# Crystals that contain tungsten and their density of states near the Fermi level, formation energy and mean nearest-neighbour distance

The table lists 9 crystals that contain tungsten. For each crystal it gives the density of states near the Fermi level, formation energy and mean nearest-neighbour distance. All values were calculated with r2SCAN in VASP.

```
crystal            DOS within 0.2 eV of the Fermi level (states/eV per atom)  formation energy (eV/atom)  mean nearest-neighbour distance (Å)
TiW (CsCl type)                                                         1.61                        0.13                                2.744
TaCo6W (P4/mmm)                                                         0.87                        0.03                                2.510
Ta3WMo2 (Amm2)                                                          0.68                       -0.09                                2.728
NbWAsC (Pmma)                                                           0.51                       -0.06                                2.267
Sr2FeWSe6 (Fm-3m)                                                       0.50                       -0.84                                2.706
Nb2W3 (I4/mmm)                                                          0.50                       -0.05                                2.771
TaWN2 (P-6m2)                                                           0.42                       -0.73                                2.206
NbWMoC3 (P3m1)                                                          0.41                       -0.13                                2.182
Hf2VWC4 (C2/m)                                                          0.36                       -0.71                                2.187
```

Crystals with a larger mean nearest-neighbour distance mostly have a higher density of states near the Fermi level as well. This is a tendency, not a strict rule. Nb2W3 and TaCo6W go against this tendency. Nb2W3 has the larger mean nearest-neighbour distance, 2.771 Å against 2.510 Å. Yet its density of states near the Fermi level is lower, 0.50 states/eV per atom against 0.87 states/eV per atom.